This table collects calculated values of band gap and mean nearest-neighbour distance for 12 crystals that contain zinc. The calculations used PBEsol as implemented in CP2K 2026.2. Unlike the other columns, the mean atomic mass requires no calculation beyond the formula. Calculations with PBEsol usually underestimate band gaps compared with measurement.

| crystal | structure | band gap (eV) | mean atomic mass (u) | mean nearest-neighbour distance (Å) |
|---|---|---|---|---|
| YZn | CsCl type | 0.000 | 77.1 | 3.0528 |
| LuZn | CsCl type | 0.000 | 120.2 | 2.9755 |
| ZnPb3Se4 | R-3m | 0.000 | 125.4 | 2.9465 |
| ZnPb4TeSe4 | P3m1 | 0.826 | 133.8 | 2.8294 |
| ZnAg2SnTe4 | I-42m | 0.000 | 113.8 | 2.7168 |
| Li3ZnPt3Ge | Pmm2 | 0.000 | 93.0 | 2.6181 |
| ZnCdHgS3 | C2 | 0.635 | 79.1 | 2.4172 |
| ZnIn2S4 | I-42m | 1.323 | 60.5 | 2.3795 |
| ZnCuS2 | Pmc2_1 | 0.000 | 48.3 | 2.2549 |
| RbZnF3 | cubic perovskite | 3.527 | 41.6 | 2.2322 |
| Mg3ZnO4 | Cmmm | 3.030 | 25.3 | 2.1188 |
| Zn2CdHg3O6 | P3m1 | 0.000 | 78.4 | 2.0763 |

On the whole, the crystals with the larger mean nearest-neighbour distance are also those with the higher mean atomic mass. The tendency does not hold for YZn and ZnAg2SnTe4. Although the mean nearest-neighbour distance is larger for YZn, at 3.0528 Å compared with 2.7168 Å, its mean atomic mass of 77.1 u is lower than the 113.8 u of ZnAg2SnTe4. The mean nearest-neighbour distance ranges from 2.0763 Å for Zn2CdHg3O6 to 3.0528 Å for YZn.